## Longitudinal speed of sound, elastic constant C44, elastic constant C12 and elastic constant C13 computed for a set of crystals of space group I4/mmm that contain tungsten

We report the longitudinal speed of sound, elastic constant C44, elastic constant C12 and elastic constant C13 of 11 crystals of space group I4/mmm that contain tungsten. All values were computed with PET-OMat-S in UPET.

| crystal | longitudinal speed of sound (km/s) | C44 (GPa) | C12 (GPa) | C13 (GPa) |
|---|---|---|---|---|
| Ti2TaW5 | 4.345 | 41 | 183.52 | 184.62 |
| Nb5W2 | 4.605 | 13 | 165.10 | 153.53 |
| TaNb2W5 | 4.762 | 74 | 180.96 | 181.71 |
| NbW8 | 5.029 | 114 | 182.22 | 182.79 |
| TaW5Mo2 | 5.089 | 103 | 178.36 | 175.94 |
| WGe2 | 5.266 | 120 | 112.31 | 68.49 |
| Hf2WC3 | 6.042 | 157 | 183.03 | 103.49 |
| WMo8 | 6.045 | 99 | 156.94 | 156.38 |
| Ru8W | 6.127 | 207 | 108.45 | 227.21 |
| Nb2W2C3 | 6.583 | 131 | 150.38 | 128.07 |
| WSi2 | 6.651 | 168 | 153.33 | 102.63 |

We observe a positive trend between the longitudinal speed of sound and the elastic constant C44. Exceptions may occur. WMo8 and NbW8 run against this trend. WMo8 has the higher longitudinal speed of sound (6.045 km/s against 5.029 km/s). Yet its elastic constant C44 is lower (99 GPa against 114 GPa). At 6.651 km/s, WSi2 shows the highest longitudinal speed of sound of the set. Ti2TaW5 shows the lowest, with 4.345 km/s. Averaged over the 3 crystals that contain tantalum, the longitudinal speed of sound is 4.732 km/s. The other crystals give a mean of 5.793 km/s. WMo8 and Ru8W nearly match in longitudinal speed of sound (6.045 km/s against 6.127 km/s). In elastic constant C44 they differ clearly (99 GPa against 207 GPa).